Debye temperature and lattice parameter a for crystals of space group Pmm2 that contain phosphorus

The table lists 11 crystals of space group Pmm2 that contain phosphorus with their Debye temperature and lattice parameter a. All values were calculated with SevenNet-l3i5 in SevenNet.

```
crystal	elastic Debye temperature (K)	a (Å)
In3Sb2P	190.7	4.5123
In6Sb3AsP2	200.9	4.4614
In3SbAsP	213.9	4.4076
Al2In2Sb3P	221.3	4.3550
In4SbAsP2	231.5	4.3580
In6As4PN	237.2	4.2156
Ga4SbAsP2	294.9	4.0515
TaWMo2As2P2	350.6	3.2905
Al4As3P	371.0	4.0059
TaNb3As2P2	413.9	3.4050
TaWMo2P4	428.7	3.2635
```

The highest Debye temperature in the table belongs to TaWMo2P4, at 428.7 K. The lowest belongs to In3Sb2P, at 190.7 K. The lattice parameter a mostly falls as the Debye temperature rises. Crystals with a higher Debye temperature usually show a smaller lattice parameter a.

In4SbAsP2 and Al2In2Sb3P go against this tendency. In4SbAsP2 has the higher Debye temperature of the two (231.5 K against 221.3 K). Yet its lattice parameter a is larger (4.3580 Å against 4.3550 Å). The 6 crystals that contain indium have a mean Debye temperature of 215.9 K. The other crystals have a mean of 371.8 K.

Some crystals in this list exist only on paper. The calculations do not show whether they can be made.